### Table: minimum direct gap, electron affinity and ionisation energy of films that contain tin

The table below lists the minimum direct gap, electron affinity and ionisation energy of 10 films that contain tin, calculated with HSE06@PBE in GPAW 26.7.0. Each crystal structure was first relaxed with PBEsol, and the calculations were then performed on the relaxed structures.

| crystal | crystal structure | film | minimum direct gap (eV) | electron affinity (eV) | ionisation energy (eV) |
|---|---|---|---|---|---|
| SnSiO4(100) | Pmn2_1 | 4.4 Å | 1.4 | 6.77 | 8.2 |
| GeSnO4(010) | P2_1/c | 9.8 Å | 2.8 | 6.22 | 9.0 |
| ZnSnO3(001) | C2/m | 17.6 Å | 3.0 | 6.12 | 9.1 |
| Sn3N4(0001) | P6_3/m | 5.2 Å | 1.2 | 5.48 | 6.5 |
| GeSn2Te2Se(11-20) | P3m1 | 4.3 Å | 1.3 | 3.65 | 4.9 |
| HfSnO4(010) | P2_1/m | 6.9 Å | 4.5 | 3.63 | 8.1 |
| Sn2TeS(010) | Cm | 4.3 Å | 1.8 | 3.50 | 5.1 |
| Si5Sn(010) | Imm2 | 17.8 Å, H-capped | 1.1 | 3.46 | 4.6 |
| Si2Ge3Sn(010) | Imm2 | 18.2 Å, H-capped | 1.0 | 3.39 | 4.4 |
| SnF2(001) | P4_12_12 | 6.2 Å | 4.2 | 2.59 | 6.6 |

If the crystals are compared in pairs, the one with the higher ionisation energy usually also has the larger minimum direct gap. SnSiO4(100) and SnF2(001) go against this tendency. The ionisation energy is higher for SnSiO4(100) (8.2 eV) than for SnF2(001) (6.6 eV), whereas the minimum direct gap of SnSiO4(100), 1.4 eV, is smaller than that of SnF2(001), 4.2 eV. Although the ionisation energy of Sn3N4(0001) (6.5 eV) is almost equal to that of SnF2(001) (6.6 eV), their minimum direct gaps differ clearly, at 1.2 eV and 4.2 eV. Of the crystals in the table, 4 contain oxygen. Their mean ionisation energy is 8.6 eV, whereas that of the rest is 5.3 eV.